For this exercise we take 9 crystals that contain hafnium and tabulate their minimum direct gap, mean nearest-neighbour distance and formation energy. Every value was calculated with r2SCAN, using GPAW.

| crystal | minimum direct gap (eV) | mean nearest-neighbour distance (Å) | formation energy (eV/atom) |
|---|---|---|---|
| Zr3HfSe8 (P-43m) | 0.838 | 2.67 | -1.286 |
| HfS (wurtzite) | 0.249 | 2.47 | -1.175 |
| HfO2 (Pca2_1) | 5.161 | 2.06 | -3.779 |
| CaHfN2 (I4_1/amd) | 0.549 | 2.22 | -1.687 |
| Zr2HfSiC4 (P3m1) | 1.547 | 2.06 | -0.324 |
| HfC (P6_3mc) | 1.161 | 2.16 | -0.586 |
| HfSiO4 (I4_1/amd) | 6.288 | 1.71 | -3.409 |
| NaLaHf2O6 (P4/mmm) | 4.315 | 2.20 | -3.486 |
| HfTiPb2O6 (P4mm) | 3.325 | 2.04 | -2.637 |

Of all the crystals listed, Zr3HfSe8 has the largest mean nearest-neighbour distance (2.67 Å) and HfSiO4 the smallest (1.71 Å). Crystals with a larger minimum direct gap tend, on the whole, to have a smaller mean nearest-neighbour distance. Compare NaLaHf2O6 with Zr2HfSiC4: NaLaHf2O6 has the larger minimum direct gap, 4.315 eV as against 1.547 eV, and yet its mean nearest-neighbour distance (2.20 Å) is larger than that of Zr2HfSiC4 (2.06 Å).